**Calculated maximum gap near the Fermi level and maximum atomic spin moment of point defects in crystals that contain tellurium**

The table lists the maximum gap near the Fermi level and maximum atomic spin moment of 6 point defects in crystals that contain tellurium, calculated with PBE in SIESTA 5.4.2. The structures used here come from an earlier relaxation with PBEsol.

| crystal | crystal structure | defect | max. gap near the Fermi level (eV) | max. spin moment of an atom (μB) |
|---|---|---|---|---|
| CdTe | zinc blende | Sb-doped, cell of 32 atoms | 0.9 | 0.34 |
| Mn2TeSe | R-3m | Se vacancy, cell of 27 atoms | 0.3 | 4.14 |
| CrGeTe3 | – | 25% Al, sheet | 0.6 | 3.30 |
| Bi2Te3 | – | Bi vacancy, sheet, cell of 34 atoms | 0.7 | 0.27 |
| MnBiSbTe4 | – | Sn-doped, sheet, cell of 28 atoms | 0.2 | 4.39 |
| MgTe | wurtzite | Sb-doped, cell of 36 atoms | 2.2 | 0.48 |

In the table, Sn-doped MnBiSbTe4 has the smallest maximum gap near the Fermi level, 0.2 eV, and Sb-doped MgTe the largest, 2.2 eV. Across the table, the maximum atomic spin moment largely falls as the maximum gap near the Fermi level rises. Sb-doped MgTe and the Bi vacancy in Bi2Te3 do not follow this: Sb-doped MgTe has the larger maximum gap near the Fermi level (2.2 eV against 0.7 eV), but its maximum atomic spin moment is larger (0.48 μB against 0.27 μB).